### Arsenic-doped crystals: change in volume per atom, substitution energy and distance to the site's neighbours

This table lists the change in volume per atom, substitution energy and distance to the site's neighbours of 11 arsenic-doped crystals, which I calculated with r2SCAN+rVV10 in the unnamed code.

| crystal | crystal structure | defect | change in volume (%) | substitution energy (eV) | mean distance to neighbours (Å) |
|---|---|---|---|---|---|
| V2O5 | Pmmn | As-doped, cell of 28 atoms | 4.202 | 2.292 | 1.722 |
| TiFe4Si3 | P4/mmm | As-doped, cell of 32 atoms | 0.849 | 2.311 | 2.382 |
| Pt2Bi2O7 | Fd-3m | As-doped, cell of 44 atoms | -0.527 | 0.733 | 2.473 |
| WMoS4 | P-6m2 | As-doped, cell of 24 atoms | -0.186 | 2.240 | 2.526 |
| W2SeS3 | P-3m1 | As-doped, cell of 36 atoms | -0.601 | 1.601 | 2.533 |
| Si5Sn | P3m1 | As-doped, cell of 24 atoms | 0.392 | 0.385 | 2.536 |
| Ge4SnTe4Se | R3m | As-doped, cell of 30 atoms | -2.894 | 0.416 | 2.581 |
| GaCuSe2 | I-42d | As-doped, cell of 32 atoms | 1.486 | 2.544 | 2.595 |
| Ca2SnO4 | Pbam | As-doped, cell of 28 atoms | 6.303 | 6.692 | 2.645 |
| InSb | zinc blende | As-doped, cell of 32 atoms | -1.245 | -0.204 | 2.672 |
| Bi2TeO2 | I4/mmm | As-doped, cell of 25 atoms | -0.827 | 1.685 | 3.698 |

I find the highest substitution energy for As-doped Ca2SnO4 (6.692 eV) and the lowest substitution energy for As-doped InSb (-0.204 eV). I see a tendency for crystals with a larger change in volume per atom to have a higher substitution energy too, with some exceptions. Against this tendency, the substitution energy of As-doped Si5Sn (0.385 eV) is lower than that of As-doped Bi2TeO2 (1.685 eV), although As-doped Si5Sn has a larger change in volume per atom (0.392 % against -0.827 %). For the defects, the charge is zero and the reference for exchanged atoms is the pure elements.